### Point defects in crystals that contain chlorine: maximum atomic spin moment and gap between filled and empty levels

This table contains calculated maximum atomic spin moment and gap between filled and empty levels for 14 point defects in crystals that contain chlorine. Method: PBE. Program: unnamed code.

```
crystal       crystal structure                                                                      defect  max. spin moment of an atom (μB)  gap between filled and empty levels (eV)
MgMnZn2Cl8                    –                                           Al-doped, sheet, cell of 36 atoms                              4.19                                     0.000
Hg3S2Cl2                  I2_13                                                                    12.5% Se                              0.47                                     0.608
TiCl3                         –                                           Hg-doped, sheet, cell of 32 atoms                              0.74                                     0.045
KCl                   rock salt                                                   S-doped, cell of 32 atoms                              0.77                                     0.000
FeH4Cl2O2                  C2/m                                                Cl vacancy, cell of 35 atoms                              3.20                                     0.000
Cs2Tl2Cl3F3                 R3m                                                  Si-doped, cell of 30 atoms                              0.22                                     0.332
Na3ScCl6                 P2_1/c                                                  Zr-doped, cell of 40 atoms                              0.53                                     0.127
Cs2SnCl6                  Fm-3m                                                Cl vacancy, cell of 35 atoms                              0.18                                     0.256
BaSrCa2N2Cl2                R3m                                                  Te-doped, cell of 32 atoms                              0.17                                     0.000
Na4Li2MnCl8              I4/mmm                                  close pair of Br dopants, cell of 30 atoms                              4.37                                     2.432
CsCaCl3                    Cmmm                            16.7% Y, −1.5% biaxial strain in the (110) plane                              0.33                                     0.000
La2SbClF2                  P4mm                                                 F vacancy, cell of 23 atoms                              0.06                                     0.111
LiAgCl2                  Pmn2_1  Cl interstitial, +0.5% biaxial strain in the (001) plane, cell of 33 atoms                              0.21                                     0.067
CoCl2                         –                                  Co-on-Cl antisite, sheet, cell of 36 atoms                              2.50                                     0.135
```

Sorting the entries by maximum atomic spin moment does not bring the gap between filled and empty levels into any clear order.